I calculated the formation energies of 11 crystals of space group Cmmm with PBE, using GPAW, and put the results in the table below. The mean atomic mass column comes straight from the chemical formula, not from the calculations.

```
crystal,formation energy (eV/atom),mean atomic mass (u)
MnGe3Te4,-0.064,97.90
CrWSi4,-0.314,58.03
GeSnS2O2,-0.711,47.91
Ba3HfSn2O9,-2.559,64.79
Fe3Co2Pt,-0.046,80.08
FeCo5Pt6,-0.102,126.75
MgZnBr4,-1.188,68.22
ZrSiO4,-2.796,30.55
TiTa2Co9,-0.241,78.35
CoPtRuSi6,-0.382,58.18
AgMo,0.497,101.91
```

I get the highest formation energy for AgMo, 0.497 eV/atom, and the lowest formation energy for ZrSiO4, -2.796 eV/atom. The formation energy and the mean atomic mass follow each other fairly well: a higher formation energy mostly means a higher mean atomic mass, with some exceptions. I'd point to CrWSi4 and MgZnBr4 as one exception. The formation energy is -0.314 eV/atom for CrWSi4 and -1.188 eV/atom for MgZnBr4, while the mean atomic mass is 58.03 u for CrWSi4 and 68.22 u for MgZnBr4, so the mean atomic mass of CrWSi4 is lower despite its higher formation energy. Averaged over the 3 crystals that contain oxygen, the formation energy is -2.022 eV/atom. For the rest it is -0.230 eV/atom.